# Computed values of degree of spin polarisation near the Fermi level, maximum atomic spin moment and density of states near the Fermi level for crystals that contain chromium

Calculations with PBE in FLEUR yield the degree of spin polarisation near the Fermi level, maximum atomic spin moment and density of states near the Fermi level of 14 crystals that contain chromium, which the table collects. Relaxation of the crystal structures had been done with PBEsol before the present calculations. Unlike the other columns, the mean atomic mass is taken from the formula, not from the calculations.

```
crystal,structure,degree of spin polarisation (%),mean atomic mass (u),max. spin moment of an atom (μB),DOS within 0.2 eV of the Fermi level (states/eV per atom)
CrNi3,I4/mmm,36.91,57,1.24,0.93
Cr3CN2,Immm,41.74,33,1.52,0.81
CrTe,NiAs type,38.87,90,3.23,0.72
Cr3TlB4,Pmmm,0.27,50,0.36,0.63
Zr2CrN,P6_3/mmc,0.20,62,2.33,0.59
CrSb2,Pnnm,93.58,99,1.99,0.54
TaCrN2,I4mm,26.86,65,1.85,0.51
HfCrCN,R3m,52.52,64,2.13,0.50
CrP,zinc blende,17.36,41,2.15,0.49
ScCrH2,Pmmm,13.65,25,2.22,0.41
CrPbO4,Cmmm,97.09,54,1.83,0.41
ZrHfCrN3,I4mm,6.21,61,2.37,0.35
Ta4CrC5,R-3m,11.86,84,1.72,0.34
MnCrO4,Cmmm,74.29,28,2.30,0.31
```

No crystal here exceeds CrPbO4 in degree of spin polarisation near the Fermi level, and none falls below Zr2CrN. The degree of spin polarisation near the Fermi level does not follow the maximum atomic spin moment in any recognisable way within this table. For TaCrN2 and CrPbO4, the maximum atomic spin moment is almost the same (1.85 μB and 1.83 μB), while the degree of spin polarisation near the Fermi level is 26.86 % for the first and 97.09 % for the second.